# Calculated mean nearest-neighbour distance, formation energy and density of crystals that contain platinum

The table below lists the mean nearest-neighbour distance, formation energy and density of 16 crystals that contain platinum. All values were calculated with WC in GPAW.

| crystal | mean nearest-neighbour distance (Å) | formation energy (eV/atom) | density (g/cm³) |
|---|---|---|---|
| TiCu4Pt (F-43m) | 2.512 | -0.28 | 10.9 |
| Rb2PtSi2 (P-3m1) | 2.694 | 0.04 | 3.5 |
| NbPt (CsCl type) | 2.786 | -0.28 | 14.4 |
| AlCu2Pt (Heusler) | 2.573 | -0.35 | 11.1 |
| Zr2NiPt (P4/mmm) | 2.793 | -0.65 | 10.6 |
| GaPt2W (Heusler) | 2.717 | 0.00 | 17.3 |
| Cu3Pt (Cu3Au type) | 2.605 | -0.13 | 12.8 |
| CeGa3Pt (I-4m2) | 2.628 | -0.68 | 9.7 |
| CaPt5 (P6/mmm) | 2.738 | -0.50 | 15.6 |
| TaAl2Pt (I4/mmm) | 2.795 | -0.30 | 11.4 |
| Na2PtSi2 (P-3m1) | 2.539 | 0.14 | 3.4 |
| TaPtSi (half-Heusler) | 2.581 | -0.32 | 12.7 |
| GaPt2Re (Heusler) | 2.699 | 0.18 | 17.7 |
| K2PtSi2 (P-3m1) | 2.644 | 0.06 | 3.0 |
| Al3PtRu2 (P4/mmm) | 2.570 | -0.80 | 9.7 |
| Cu3Pt2 (P-3m1) | 2.469 | 0.15 | 12.9 |

The values in the table gave no indication that the formation energy depended on the mean nearest-neighbour distance in a systematic way. A similar mean nearest-neighbour distance did not imply a similar formation energy: TaPtSi and Al3PtRu2, with 2.581 Å and 2.570 Å, had a formation energy of -0.32 eV/atom and -0.80 eV/atom respectively. The formation energy decreased steadily down the group in the series Na2PtSi2 0.14 eV/atom, K2PtSi2 0.06 eV/atom, Rb2PtSi2 0.04 eV/atom. Among the crystals in the table, 3 contain aluminium. Their mean formation energy was -0.48 eV/atom, while that of the others was -0.17 eV/atom.